## Computed distance to the site's neighbours and change in volume per atom across aluminium-doped crystals

This brief covers 11 aluminium-doped crystals. Their distance to the site's neighbours and change in volume per atom were calculated with PET-OMat-S, run in UPET 0.3.1.

```
crystal,crystal structure,defect,mean distance to neighbours (Å),change in volume (%)
LiTaO3,R3c,"Al-doped, cell of 40 atoms",1.96,-0.50
YScInN3,Imm2,"Al-doped, cell of 30 atoms",2.29,-1.54
MgZn3O4,Amm2,"Al-doped, cell of 32 atoms",1.81,-0.13
SiGe3,P6_3mc,"Al-doped, −1.6% biaxial strain in the (0001) plane, cell of 32 atoms",2.42,0.28
NaH,rock salt,"Al-doped, cell of 32 atoms",2.48,3.79
GaP,I-4m2,"Al-doped, +2.4% biaxial strain in the (001) plane, cell of 32 atoms",2.39,0.00
Pd2Pt2Si3Ge,Pm,"Al-doped, cell of 32 atoms",2.65,-0.43
MgCdC2O6,R-3,"Al-doped, cell of 40 atoms",1.69,3.27
Si3SnC4,P-43m,"Al-doped, cell of 32 atoms",2.00,-1.78
Sr3GeO5,P-43m,"Al-doped, cell of 36 atoms",1.78,-0.51
SiC,wurtzite,"Al-doped, cell of 36 atoms",2.00,1.09
```

No clear link between the distance to the site's neighbours and the change in volume per atom appears in these data. The largest distance to the site's neighbours belongs to Al-doped Pd2Pt2Si3Ge and the smallest distance to the site's neighbours to Al-doped MgCdC2O6. Splitting the table, the 4 crystals that contain oxygen give a mean distance to the site's neighbours of 1.81 Å, and the rest give 2.32 Å.